Silicon vacancies and their computed maximum shift of a host atom and outward shift of the neighbours

The values of maximum shift of a host atom and outward shift of the neighbours below were calculated, not measured. They cover 10 silicon vacancies and were obtained with LDA in VASP.

```
crystal,crystal structure,defect,max. shift of a host atom (Å),mean outward shift of neighbours (Å)
CoSi2,fluorite,"Si vacancy, cell of 23 atoms",0.0,0.0
CoNi3Si8,Pmmm,"Si vacancy (next to 1 Co and 3 Ni), cell of 23 atoms",0.1,0.0
PdPtSi2,Pmn2_1,"Si vacancy (site 2 of 2), +1.6% biaxial strain in the (001) plane, cell of 31 atoms",0.1,0.0
SiO2,P4_2/mnm,"Si vacancy, cell of 23 atoms",0.1,0.1
Si3GeO8,C2/m,"Si vacancy (site 2 of 2), cell of 35 atoms",0.1,0.1
Si3N4,P6_3/m,"Si vacancy, cell of 27 atoms",0.2,0.1
Si5GeN8,I-4,"Si vacancy (site 1 of 2), cell of 27 atoms",0.2,0.1
Si4Ge3Sn,Pmm2,"Si vacancy (site 1 of 4), cell of 31 atoms",0.3,-0.3
Si14GeSn,P-42m,"Si vacancy (site 3 of 5), cell of 31 atoms",0.4,-0.4
Si5Sn,P-1,"Si vacancy (site 1 of 5), cell of 23 atoms",0.9,0.2
```

The maximum shift of a host atom ranges from 0.0 Å for the Si vacancy in CoSi2 to 0.9 Å for the Si vacancy in Si5Sn. In these data, the outward shift of the neighbours does not follow the maximum shift of a host atom in any clear way. The mean maximum shift of a host atom is 0.5 Å among the 3 crystals that contain tin. It is 0.1 Å among the others.